# Calculated density and lattice parameter a of crystals with the diamond structure

This table shows the density and lattice parameter a of 17 crystals with the diamond structure. None of the values is measured: all were calculated in VASP with revPBE.

| crystal | density (g/cm³) | a (Å) |
|---|---|---|
| Se | 4.02 | 6.39 |
| Te | 4.44 | 7.25 |
| Sb | 4.61 | 7.06 |
| Pt | 13.22 | 5.81 |
| Nb | 5.86 | 5.95 |
| La | 6.04 | 6.73 |
| Cu | 5.28 | 5.43 |
| Ta | 10.35 | 6.15 |
| Ag | 5.64 | 6.33 |
| Si | 2.25 | 5.49 |
| Au | 10.83 | 6.23 |
| Ge | 4.95 | 5.80 |
| In | 4.81 | 6.82 |
| Ni | 5.73 | 5.14 |
| Mo | 6.80 | 5.72 |
| Pb | 7.58 | 7.13 |
| Cd | 4.58 | 6.88 |

The lattice parameter a of Te, 7.25 Å, is the largest in the table, while that of Ni, 5.14 Å, is the smallest. No clear connection between the lattice parameter a and the density can be seen among the crystals listed. Although Pt and Ge differ little in lattice parameter a (5.81 Å against 5.80 Å), their densities are clearly apart: 13.22 g/cm³ against 4.95 g/cm³.